Crystals of space group P-43m: band gaps

The table lists band gaps for 12 crystals of space group P-43m, calculated with LAK in VASP 6.6.1. Structural relaxation was done beforehand, with PBE. Unlike the other columns, the mean atomic mass comes from the formula and was not calculated.

| crystal | mean atomic mass (u) | band gap (eV) |
|---|---|---|
| Mg3ZnO4 | 25 | 3.41 |
| GeC7 | 20 | 2.92 |
| Ga3InP4 | 56 | 1.92 |
| Al4Sb3As | 69 | 1.26 |
| AlIn3As4 | 84 | 0.92 |
| AlGa3Sb4 | 90 | 0.68 |
| Ga4PN3 | 44 | 0.43 |
| Ga4Sb3As | 90 | 0.27 |
| Si4GeC3 | 28 | 0.00 |
| AlGa3Bi4 | 134 | 0.00 |
| HfW3C4 | 97 | 0.00 |
| In4Sb3As | 112 | 0.00 |

Crystals with a larger band gap mostly have a lower mean atomic mass. Compare AlGa3Sb4 with Si4GeC3. With 0.68 eV, AlGa3Sb4 has a larger band gap than Si4GeC3 (0.00 eV), and still its mean atomic mass of 90 u is higher than that of Si4GeC3, which is 28 u. Replacing one element by its heavier group neighbours, as in Al4Sb3As 1.26 eV, Ga4Sb3As 0.27 eV, In4Sb3As 0.00 eV, decreases the band gap each time.